Mean nearest-neighbour distance and density of states near the Fermi level for a set of sheets that contain tungsten

Listed here are the mean nearest-neighbour distance and density of states near the Fermi level of 17 sheets that contain tungsten, as obtained from PBE calculations run in GPAW.

| crystal | mean nearest-neighbour distance (Å) | DOS within 0.2 eV of the Fermi level (states/eV per atom) |
|---|---|---|
| HfWTe4 | 2.79 | 0.74 |
| TiWTe2S2 | 2.52 | 0.68 |
| HfWTe2Se2 | 2.66 | 0.59 |
| VWSe2S2 | 2.42 | 0.58 |
| WBrN | 2.25 | 0.55 |
| HfWS4 | 2.46 | 0.55 |
| HfWSe4 | 2.59 | 0.52 |
| ReWTe2S2 | 2.51 | 0.48 |
| TiNbWS6 | 2.44 | 0.48 |
| TaWSeS3 | 2.46 | 0.48 |
| ZrNbWS6 | 2.47 | 0.47 |
| TiWSe2S2 | 2.46 | 0.45 |
| WSn3SeS7 | 2.50 | 0.36 |
| WMoTe2S2 | 2.54 | 0.34 |
| VW2Se3S3 | 2.43 | 0.33 |
| WSnSe2S2 | 2.50 | 0.25 |
| W4Te7S | 2.70 | 0.19 |

- No crystal in the table exceeds the mean nearest-neighbour distance of HfWTe4, which is 2.79 Å, and none falls below that of WBrN, which is 2.25 Å.
- The density of states near the Fermi level does not follow the mean nearest-neighbour distance in any clear way here.
- Two crystals of nearly equal mean nearest-neighbour distance, TiWTe2S2 at 2.52 Å and WMoTe2S2 at 2.54 Å, have a clearly different density of states near the Fermi level, namely 0.68 states/eV per atom and 0.34 states/eV per atom.